Defect formation energy and density of states near the Fermi level for a set of silicon vacancies

Below are 13 silicon vacancies with their defect formation energy and density of states near the Fermi level, all computed with PBE using GPAW.

```
crystal      crystal structure                                                           defect  defect formation energy (eV)  DOS within 0.4 eV of the Fermi level (states/eV per atom)
Ti3Co3Si2Ge              P-62m                                     Si vacancy, cell of 26 atoms                         3.432                                                        0.7
Ti4Si3Ge                  Fmmm             Si vacancy (next to 4 Si and 8 Ti), cell of 31 atoms                         2.088                                                        0.7
NbWMoSi6                  Imm2  Si vacancy (next to 2 Mo, 2 Nb, 5 Si and 1 W), cell of 26 atoms                         2.941                                                        0.4
Hf2TiWSi8                 C222  Si vacancy (next to 3 Hf, 9 Si, 1 Ti and 1 W), cell of 23 atoms                         1.879                                                        0.4
Pd6Si2Ge                   P-6                       Si vacancy (site 2 of 2), cell of 26 atoms                         2.499                                                        0.4
W2MoSi4Ge2                  Cm              Si vacancy (next to 5 Ge and 5 W), cell of 26 atoms                         1.918                                                        0.4
W2MoSi6                   Fmmm        Si vacancy (next to 3 Mo, 5 Si and 2 W), cell of 26 atoms                         2.626                                                        0.3
CoNiSi4                   R-3m                       Si vacancy (4-fold site), cell of 23 atoms                         1.871                                                        0.3
HfTi2TaSi8                  Pm                       Si vacancy (site 3 of 8), cell of 23 atoms                         0.913                                                        0.3
CoNi3Si8                  Cmmm       Si vacancy (next to 2 Co, 2 Ni and 6 Si), cell of 23 atoms                         1.534                                                        0.3
SiSn                       R3m             Si vacancy (next to 1 Si and 3 Sn), cell of 31 atoms                         1.489                                                        0.2
Si3C                     P-4m2                       Si vacancy (next to 2 C), cell of 31 atoms                         1.217                                                        0.2
Si5Sn3                     R3m                       Si vacancy (site 3 of 5), cell of 31 atoms                         1.781                                                        0.1
```

The defect formation energy ranges from 0.913 eV for the Si vacancy in HfTi2TaSi8 to 3.432 eV for the Si vacancy in Ti3Co3Si2Ge. Sorting by density of states near the Fermi level roughly sorts by defect formation energy as well, with higher defect formation energies mostly among crystals of higher density of states near the Fermi level.

An exception: the Si vacancy in Hf2TiWSi8 has a higher density of states near the Fermi level than the Si vacancy in W2MoSi6 (0.4 states/eV per atom against 0.3 states/eV per atom), yet its defect formation energy is lower (1.879 eV against 2.626 eV). Mean defect formation energy: 2.484 eV for the 4 crystals that contain germanium, 1.806 eV for the remaining ones.

The defects are neutral, and their energies are for atoms exchanged with the pure elements.